This table lists 17 point defects in crystals that contain nitrogen with their distance to the site's neighbours and substitution energy. All values were calculated with LDA in CP2K.

| crystal | crystal structure | defect | mean distance to neighbours (Å) | substitution energy (eV) |
|---|---|---|---|---|
| Sc5AlN6 | P2/m | O-doped, cell of 24 atoms | 2.2216 | -3.05 |
| Ga3P2N | P3m1 | O-doped, cell of 24 atoms | 2.3090 | -2.03 |
| GaN | Cmc2_1 | Al-doped, +1.2% biaxial strain in the (11-20) plane, cell of 32 atoms | 1.8920 | -1.89 |
| GaAl3N4 | Pm | Sc-doped, cell of 32 atoms | 2.0238 | 0.12 |
| P3N5 | Imm2 | Si-doped, cell of 32 atoms | 1.6892 | 0.33 |
| ScInN2 | P-3m1 | Sn-doped, cell of 36 atoms | 2.2108 | 0.35 |
| AlGaPN | Pmm2 | Zn-doped, cell of 32 atoms | 2.1899 | 0.56 |
| ScAlGa2N4 | P-42m | Y-doped, cell of 32 atoms | 2.1600 | 1.05 |
| InN | wurtzite | As-doped, cell of 48 atoms | 1.8670 | 1.77 |
| Al3Ga4BAs4N4 | P3m1 | Sb-doped, cell of 32 atoms | 2.4837 | 1.77 |
| Al3AsPN | Imm2 | Sn-doped, cell of 30 atoms | 2.4730 | 1.87 |
| Al2PN | P3m1 | Hg-doped, cell of 36 atoms | 2.4106 | 1.94 |
| ZnSiN2 | R3m | S-doped, cell of 28 atoms | 2.0807 | 2.47 |
| In3AsPN | P3m1 | C-doped, cell of 24 atoms | 2.1612 | 2.57 |
| Ca3BN3 | P4/mmm | Si-doped, cell of 28 atoms | 1.7922 | 5.14 |
| Al5InN6 | Cm | Pb-doped, cell of 24 atoms | 2.2281 | 5.82 |
| Si3Ge3N8 | P-6 | Sb-doped, cell of 28 atoms | 2.0380 | 6.99 |

Knowing the substitution energy of a crystal here says little about its distance to the site's neighbours. Averaged over the 3 crystals that contain arsenic, the distance to the site's neighbours is 2.3726 Å, against 2.0795 Å for the rest. The largest distance to the site's neighbours in the table belongs to Sb-doped Al3Ga4BAs4N4, at 2.4837 Å, and the smallest to Si-doped P3N5, at 1.6892 Å. For the defects, which are all neutral, energies are given relative to the pure elements as the source and sink of atoms.